Fermi velocity and density of states near the Fermi level in crystals of two elements

The table lists the Fermi velocity and density of states near the Fermi level of 11 crystals of two elements, calculated with r2SCAN in Quantum ESPRESSO 7.5. Structure relaxation had been done beforehand with PBEsol. Mean atomic masses are taken from the formulas, not from the calculations.

| crystal | structure | mean Fermi velocity (×10⁵ m/s) | mean atomic mass (u) | DOS within 0.2 eV of the Fermi level (states/eV per atom) |
|---|---|---|---|---|
| FeN | zinc blende | 4.0 | 34.93 | 0.579 |
| CuO | wurtzite | 2.4 | 39.77 | 1.087 |
| CrP | zinc blende | 6.3 | 41.48 | 0.345 |
| TcO2 | fluorite | 1.8 | 43.00 | 1.253 |
| NbN | wurtzite | 3.4 | 53.46 | 0.253 |
| TiCu | WC type | 3.1 | 55.71 | 1.019 |
| CoCu | CsCl type | 3.6 | 61.24 | 0.825 |
| FeMo | Cmme | 4.6 | 75.90 | 0.647 |
| HfN | zinc blende | 7.7 | 96.25 | 0.300 |
| WN | C2/m | 5.8 | 98.92 | 0.199 |
| NiPt | R-3m | 4.3 | 126.89 | 0.943 |

In general, the density of states near the Fermi level decreases as the Fermi velocity increases, though not in every case. FeMo and NbN go against this. FeMo has the higher Fermi velocity (4.6 ×10⁵ m/s against 3.4 ×10⁵ m/s), yet its density of states near the Fermi level, 0.647 states/eV per atom, is higher than that of NbN, 0.253 states/eV per atom. A mean Fermi velocity of 3.0 ×10⁵ m/s holds for the 3 crystals that contain copper. The rest average 4.7 ×10⁵ m/s.